**Ionisation energy, electron affinity and minimum direct gap across films that contain magnesium**

Here are ionisation energy, electron affinity and minimum direct gap for 15 films that contain magnesium. All values come from PBEsol calculations run in SIESTA.

```
crystal            crystal structure                     film  ionisation energy (eV)  electron affinity (eV)  minimum direct gap (eV)
MgZnCdO3(11-20)                 P3m1                    6.2 Å                   5.175                    4.09                     1.10
Mg3ZnO4(110)                       –  12 Å, Zn at the surface                   5.244                    3.94                     1.38
MgGeN2(100)                   Pna2_1                    8.2 Å                   4.715                    3.33                     1.44
Mg5Zn5Te6S4(110)                   –   11 Å, S at the surface                   5.439                    3.80                     1.64
Mg5Zn5Te6Se4(110)                  –  11 Å, Se at the surface                   5.583                    3.71                     1.87
Mg2ZnCdO4(110)                  P4mm                    6.6 Å                   4.750                    3.35                     1.99
MgCdTe2(11-20)                   R3m                    9.3 Å                   5.628                    3.60                     2.02
Sr2MgH6(10-10)                     –    9 Å, H at the surface                   2.555                    0.53                     2.03
MgZn3O4(11-20)                  P3m1                    4.9 Å                   5.572                    3.46                     2.12
MgO(110)                           –  12 Å, Mg at the surface                   4.368                    2.19                     2.18
Mg2Cd3Te5(11-20)                 R3m                    4.6 Å                   5.633                    3.06                     2.57
SrMgO2(001)                     Pnma                   16.3 Å                   5.265                    2.30                     2.97
Mg2SiO4(010)                    Pbam                   13.2 Å                   5.746                    2.00                     3.75
MgZnF4(100)                  P-42_1m                    4.7 Å                   8.562                    3.56                     5.00
MgF2(100)                     rutile                    4.6 Å                   8.976                    2.63                     6.45
```

In most cases the crystal with the larger minimum direct gap has the smaller electron affinity. Compare MgZnF4(100) with Sr2MgH6(10-10): minimum direct gap is 5.00 eV and 2.03 eV, electron affinity is 3.56 eV and 0.53 eV. So MgZnF4(100) has the larger minimum direct gap but the larger electron affinity. MgCdTe2(11-20) and MgGeN2(100) are another exception: MgCdTe2(11-20) has the larger minimum direct gap (2.02 eV against 1.44 eV), yet its electron affinity is larger than that of MgGeN2(100) (3.60 eV against 3.33 eV). MgF2(100) comes out with the largest minimum direct gap, 6.45 eV. The smallest minimum direct gap belongs to MgZnCdO3(11-20), at 1.10 eV. MgCdTe2(11-20) and Sr2MgH6(10-10) have nearly the same minimum direct gap (2.02 eV and 2.03 eV) but clearly different electron affinities: 3.60 eV and 0.53 eV.